Crystals of space group P3m1 and their calculated band gaps

We consider 13 crystals of space group P3m1. Their band gaps, given in the table, are results of HSE06 calculations carried out in VASP 6.6.1. The structures on which these results rest had been relaxed with PBEsol beforehand. The mean atomic mass requires no calculation of the kind described above, since it is fixed by the formula.

| crystal | mean atomic mass (u) | band gap (eV) |
|---|---|---|
| Pb3TeSeS | 143 | 0.821 |
| MgZnS2 | 38 | 3.725 |
| MgZn3TeS3 | 56 | 1.364 |
| Ga2InN3 | 49 | 1.591 |
| GaIn2As2P | 80 | 0.714 |
| NaCuCl2 | 39 | 2.811 |
| ScBSb2 | 75 | 0.000 |
| Si3SnO8 | 28 | 5.028 |
| Mg3CdO4 | 31 | 2.651 |
| MgSiSbN | 47 | 0.836 |
| AlBSbP | 48 | 0.000 |
| MgCdTeSe | 86 | 1.788 |
| Al2InBN4 | 29 | 2.266 |

- Grouping the table, we obtain a mean band gap of 0.279 eV for the 3 crystals that contain antimony and of 2.276 eV for all others.
- The mean atomic mass and the band gap tend to move in opposite directions: where the mean atomic mass is higher, the band gap is mostly smaller.
- Consider, as a counterexample, MgCdTeSe and AlBSbP. The mean atomic mass is 86 u for MgCdTeSe and 48 u for AlBSbP, whereas the band gap is 1.788 eV and 0.000 eV, so the band gap of MgCdTeSe is larger despite its higher mean atomic mass.